# Crystals of three elements: minimum direct gaps

The table gives minimum direct gaps of 9 crystals of three elements. These are calculated values, obtained with PBE in ABINIT. The input structures had already been relaxed using PBEsol. The mean atomic mass is not a calculated result. It follows from the formula.

| crystal | mean atomic mass (u) | minimum direct gap (eV) |
|---|---|---|
| RbK5Cl6 (C2/m) | 41.14 | 5.258 |
| HfSi2O6 (C222) | 36.74 | 5.226 |
| LiCdF3 (cubic perovskite) | 35.27 | 4.484 |
| SnPbF4 (R-3m) | 66.98 | 3.423 |
| ScTaO4 (P-4m2) | 48.32 | 3.058 |
| InAlN2 (P4/mmm) | 42.45 | 2.390 |
| CsAuO (Cmcm) | 115.29 | 1.594 |
| CuAgI2 (P-4m2) | 106.30 | 1.108 |
| Cd4TeSe3 (P-43m) | 101.77 | 0.524 |

The minimum direct gap of RbK5Cl6 is the largest in the set (5.258 eV). The minimum direct gap of Cd4TeSe3 is the smallest (0.524 eV). Crystals with a higher mean atomic mass mostly have a smaller minimum direct gap. RbK5Cl6 and LiCdF3 go against this. RbK5Cl6 has the higher mean atomic mass (41.14 u against 35.27 u), yet its minimum direct gap is larger: 5.258 eV against 4.484 eV.